# Crystals of space group Immm: effective hole mass and band gap from calculation

VASP calculations at the mBJ level supplied the effective hole mass and band gap of the 8 crystals of space group Immm collected here. Before these calculations, the crystal structures were relaxed with r2SCAN.

\begin{tabular}{lrr}
\hline
crystal & hole mass (mₑ) & band gap (eV) \\
\hline
Li9Sb2As & 0.37 & 1.41 \\
Sc2AlN3 & 0.45 & 1.46 \\
Y2AlN3 & 0.52 & 1.55 \\
AlIn2N3 & 0.62 & 1.89 \\
ZrGe2O6 & 1.62 & 2.29 \\
SiSn3O8 & 1.73 & 3.32 \\
Ta3NbAl4O16 & 1.88 & 2.85 \\
TaNb3Al4O16 & 1.89 & 2.48 \\
\hline
\end{tabular}

No other crystal in the table reaches the effective hole mass of TaNb3Al4O16, 1.89 mₑ, and none falls below that of Li9Sb2As, 0.37 mₑ. A larger effective hole mass generally goes with a larger band gap here, although individual crystals may not follow it. The rule does not hold for every pair. TaNb3Al4O16 has a larger effective hole mass than SiSn3O8 (1.89 mₑ against 1.73 mₑ), yet a smaller band gap (2.48 eV against 3.32 eV). A mean effective hole mass of 1.78 mₑ for the 4 crystals that contain oxygen stands against 0.49 mₑ for all the others.